The following table holds results for 7 crystals with the cubic perovskite structure that contain fluorine, namely their maximum atomic spin moment and band gap. These were computed with PBE in SIESTA. The crystal structures used here were relaxed beforehand with PBEsol. With PBE, calculated band gaps tend to be smaller than the measured values.

| crystal | max. spin moment of an atom (μB) | band gap (eV) |
|---|---|---|
| KMnF3 | 4.521 | 2.625 |
| MnTlF3 | 4.538 | 1.993 |
| RbVF3 | 2.647 | 1.787 |
| NaMnF3 | 4.498 | 1.261 |
| RbCoF3 | 2.576 | 0.000 |
| RbFeF3 | 3.582 | 0.000 |
| MnAgF3 | 4.401 | 0.000 |

The band gap mostly follows the maximum atomic spin moment, so that a larger maximum atomic spin moment tends to come with a larger band gap. RbVF3 and MnAgF3 are one counterexample. The maximum atomic spin moment of MnAgF3 (4.401 μB) is larger than that of RbVF3 (2.647 μB), but the band gap of MnAgF3 (0.000 eV) is smaller than that of RbVF3 (1.787 eV).